Calculated density of states near the Fermi level and net spin moment per atom of crystals of space group I4/mmm

Below are calculated values of density of states near the Fermi level and net spin moment per atom for 8 crystals of space group I4/mmm. The calculations used PBEsol+SOC in VASP 6.6.1. The geometries used here come from an earlier relaxation with r2SCAN.

| crystal | DOS within 0.2 eV of the Fermi level (states/eV per atom) | net moment per atom (μB) |
|---|---|---|
| Fe2NiPt5 | 1.056 | 1.10 |
| Ca2VO4 | 0.301 | 0.11 |
| La2NiO4 | 0.243 | 0.12 |
| Sr2VO4 | 0.323 | 0.12 |
| Ba2Fe2Se2Br2O | 0.525 | 0.87 |
| VCu8 | 0.705 | 0.28 |
| Ti3Cu4 | 0.518 | 0.06 |
| LiNi8 | 1.569 | 0.49 |

A larger net spin moment per atom usually goes with a higher density of states near the Fermi level here. This is a tendency, not a strict rule. La2NiO4 and Ti3Cu4 do not fit the tendency. The net spin moment per atom is 0.12 μB for La2NiO4 and 0.06 μB for Ti3Cu4. The density of states near the Fermi level is 0.243 states/eV per atom for La2NiO4 and 0.518 states/eV per atom for Ti3Cu4, so the density of states near the Fermi level of La2NiO4 is lower.

The density of states near the Fermi level is highest for LiNi8, with 1.569 states/eV per atom. It is lowest for La2NiO4, with 0.243 states/eV per atom. The 4 crystals that contain oxygen have a mean density of states near the Fermi level of 0.348 states/eV per atom. The others have a mean of 0.962 states/eV per atom.